The volume per atom and density in the following table are calculated values. They were obtained with CHGNet 0.3.0+D3(BJ) in the chgnet package for 15 crystals that contain tin. The column with the mean atomic mass was not calculated in the simulations but taken from the formula of each crystal.

```json
[
  {"crystal": "SnBr2F2", "structure": "Cmmm", "volume per atom (Å³)": 29.9, "mean atomic mass (u)": 63, "density (g/cm³)": 3.511},
  {"crystal": "SnO2", "structure": "Fd-3m", "volume per atom (Å³)": 29.5, "mean atomic mass (u)": 50, "density (g/cm³)": 2.829},
  {"crystal": "HfSnSe4", "structure": "P-3m1", "volume per atom (Å³)": 24.3, "mean atomic mass (u)": 102, "density (g/cm³)": 6.975},
  {"crystal": "SnSeS", "structure": "C2/m", "volume per atom (Å³)": 23.5, "mean atomic mass (u)": 77, "density (g/cm³)": 5.405},
  {"crystal": "Sr2SnPbO6", "structure": "C2/m", "volume per atom (Å³)": 14.3, "mean atomic mass (u)": 60, "density (g/cm³)": 6.916},
  {"crystal": "Sr2ZrSnO6", "structure": "P4/mmm", "volume per atom (Å³)": 14.1, "mean atomic mass (u)": 48, "density (g/cm³)": 5.664},
  {"crystal": "SnO2", "structure": "I4_1/amd", "volume per atom (Å³)": 14.0, "mean atomic mass (u)": 50, "density (g/cm³)": 5.968},
  {"crystal": "SnO2", "structure": "CdI2 type", "volume per atom (Å³)": 13.6, "mean atomic mass (u)": 50, "density (g/cm³)": 6.136},
  {"crystal": "Ba3Ti2SnO9", "structure": "Cmmm", "volume per atom (Å³)": 13.4, "mean atomic mass (u)": 51, "density (g/cm³)": 6.366},
  {"crystal": "SnO2", "structure": "rutile", "volume per atom (Å³)": 12.4, "mean atomic mass (u)": 50, "density (g/cm³)": 6.737},
  {"crystal": "Zr2SiSnO8", "structure": "I-4m2", "volume per atom (Å³)": 12.4, "mean atomic mass (u)": 38, "density (g/cm³)": 5.121},
  {"crystal": "SnO2", "structure": "P4_2/nmc", "volume per atom (Å³)": 11.6, "mean atomic mass (u)": 50, "density (g/cm³)": 7.193},
  {"crystal": "SnF4", "structure": "C2/c", "volume per atom (Å³)": 11.5, "mean atomic mass (u)": 39, "density (g/cm³)": 5.613},
  {"crystal": "GeSnO4", "structure": "Cmmm", "volume per atom (Å³)": 11.0, "mean atomic mass (u)": 43, "density (g/cm³)": 6.449},
  {"crystal": "Ge3SnO8", "structure": "P2/m", "volume per atom (Å³)": 10.3, "mean atomic mass (u)": 39, "density (g/cm³)": 6.269}
]
```

On the whole, the mean atomic mass rises with the volume per atom: where the volume per atom is larger, the mean atomic mass is mostly higher too. Not every pair fits. Take SnO2 (Fd-3m) (volume per atom 29.5 Å³, mean atomic mass 50 u) and Sr2SnPbO6 (volume per atom 14.3 Å³, mean atomic mass 60 u): SnO2 (Fd-3m) has the larger volume per atom, yet its mean atomic mass is lower.